### Mean nearest-neighbour distance, band gap, density of states near the Fermi level and surface energy across films with (11-20) faces

What follows is a table of 7 films with (11-20) faces. The mean nearest-neighbour distance, band gap, density of states near the Fermi level and surface energy in it were calculated at the PBE level with the unnamed plane-wave code.

\begin{tabular}{lrrrrrr}
\hline
crystal & crystal structure & film & mean nearest-neighbour distance (Å) & band gap (eV) & DOS within 0.2 eV of the Fermi level (states/eV per atom) & surface energy (J/m²) \\
\hline
Sb(11-20) & R-3m & 4.4 Å & 2.89 & 0.0 & 0.31 & 0.24 \\
TiAl4(11-20) & R-3m & 8.8 Å & 2.74 & 0.0 & 0.72 & 1.22 \\
AuPtSn2(11-20) & P-3m1 & 8.6 Å & 2.73 & 0.0 & 0.62 & 0.76 \\
TaW2N3(11-20) & P-6m2 & 8.7 Å & 2.13 & 0.0 & 0.52 & 1.89 \\
Zr2Hf2N3(11-20) & R3m & 4.8 Å & 2.11 & 0.0 & 0.78 & 2.24 \\
HfAl(11-20) & WC type & 9.2 Å & 2.85 & 0.0 & 0.74 & 1.42 \\
HfNbAlC(11-20) & P-3m1 & 4.8 Å & 2.30 & 0.0 & 0.67 & 2.36 \\
\hline
\end{tabular}

There is a general tendency for the surface energy to be lower when the mean nearest-neighbour distance is larger, but it is a tendency, not a strict rule. HfAl(11-20) and AuPtSn2(11-20) go against the trend. The mean nearest-neighbour distance is larger for HfAl(11-20) (2.85 Å versus 2.73 Å), but the surface energy of HfAl(11-20) (1.42 J/m²) is higher than that of AuPtSn2(11-20) (0.76 J/m²). The highest surface energy in the table belongs to HfNbAlC(11-20) (2.36 J/m²). The lowest belongs to Sb(11-20) (0.24 J/m²). Averaged over the 3 crystals that contain hafnium, the surface energy comes to 2.01 J/m², compared with 1.03 J/m² for the remaining ones.